Crystals that contain barium: Debye temperature, shear modulus and density

For 10 crystals that contain barium, we calculated the Debye temperature, shear modulus and density with PET-OMAD-S in UPET 0.3.1, and the results are listed in the table. The mean atomic mass in the table is not a calculated result. It follows directly from the chemical formula.

```
crystal,structure,elastic Debye temperature (K),mean atomic mass (u),shear modulus (GPa),density (g/cm³)
BaAuSb,P6_3/mmc,192.41,152.02,27,8.4
BaSiGe,R3m,272.11,79.35,30,4.8
BaSr2Al3Si3H3,R3,407.68,40.07,38,3.5
Ba4BiSb,P4/mmm,147.43,146.68,14,5.8
BaFe2P2,I4/mmm,382.84,62.19,54,6.0
BaLaSi4,P2/m,255.52,64.76,22,4.8
BaTiO3,cubic perovskite,600.07,46.64,110,6.2
Ba2SrAl3Ge3H3,R3,335.52,55.34,35,4.6
BaSrAl8,C2/m,297.33,44.08,21,3.3
BaSi2,P4_132,314.23,64.50,33,4.3
```

- The Debye temperature runs from 147.43 K for Ba4BiSb up to 600.07 K for BaTiO3.
- In most cases, going to a crystal with a higher Debye temperature also brings a higher shear modulus.
- The tendency does not hold everywhere. Take BaSrAl8 and BaAuSb: BaSrAl8 has the higher Debye temperature, 297.33 K against 192.41 K, but its shear modulus of 21 GPa is lower than the 27 GPa of BaAuSb.